## Computed change in volume per atom, substitution energy, density of states near the Fermi level and distance to the site's neighbours of some point defects in crystals that contain germanium

The table collects calculated change in volume per atom, substitution energy, density of states near the Fermi level and distance to the site's neighbours for 18 point defects in crystals that contain germanium. The method was PBEsol, and the program GPAW 26.7.0.

```
crystal    crystal structure                                                                defect  change in volume (%)  substitution energy (eV)  DOS within 0.4 eV of the Fermi level (states/eV per atom)  mean distance to neighbours (Å)
Si4Ge3C                  R3m     Co-doped, +3% biaxial strain in the (111) plane, cell of 32 atoms                  -0.2                       0.5                                                       0.21                            1.926
Si4GeC3                 Pmm2                                            Ga-doped, cell of 32 atoms                   0.8                      -0.4                                                       0.07                            2.059
Ge                   diamond                                             C-doped, cell of 32 atoms                  -3.8                       2.2                                                       0.05                            2.082
SiGe7                     R3                                             B-doped, cell of 32 atoms                  -2.8                       0.6                                                       0.17                            2.126
Ge7C                   P-43m                                             N-doped, cell of 32 atoms                   0.4                      -0.4                                                       0.16                            2.129
Si6GeC                    Pm                                            Sb-doped, cell of 32 atoms                   1.6                       0.9                                                       0.15                            2.224
Ge3Sn                    R3m  Si-doped, +0.5% biaxial strain in the (0001) plane, cell of 28 atoms                  -0.2                       0.1                                                       0.09                            2.469
CaBe2Ge2              P4/nmm                                            In-doped, cell of 30 atoms                   1.7                       1.1                                                       0.18                            2.510
SiGeSn                  P3m1                                            Al-doped, cell of 24 atoms                   0.1                       0.2                                                       0.13                            2.544
SrPd2Ge2              I4/mmm                                            Ga-doped, cell of 25 atoms                   0.2                       0.0                                                       0.54                            2.559
SiGe2Pb                P-4m2                                            As-doped, cell of 32 atoms                   0.5                       0.2                                                       0.17                            2.616
SiGe2Sn                  R3m                                            Sb-doped, cell of 28 atoms                   0.4                       0.5                                                       0.16                            2.638
Cd3GeS4                  R3m                                            In-doped, cell of 32 atoms                   0.3                      -0.5                                                       0.09                            2.657
Cu3Ge                  P-6m2                                            As-doped, cell of 36 atoms                   0.4                       0.2                                                       0.33                            2.668
TaWSi2Ge2               Amm2                                            Al-doped, cell of 36 atoms                   0.1                       0.0                                                       0.28                            2.697
Ge3C                    P3m1                                            Bi-doped, cell of 32 atoms                   1.4                       1.6                                                       0.24                            2.719
MoGe2                 I4/mmm     Ti-doped, +1% biaxial strain in the (001) plane, cell of 27 atoms                   0.4                      -0.5                                                       0.31                            2.725
WSiGe                   I4mm                                            Sb-doped, cell of 27 atoms                   1.9                       1.5                                                       0.21                            2.732
```

Ordering the crystals by change in volume per atom does not bring any evident order to their substitution energy. These are neutral defects, and the energies quoted assume that atoms are exchanged with the pure elements.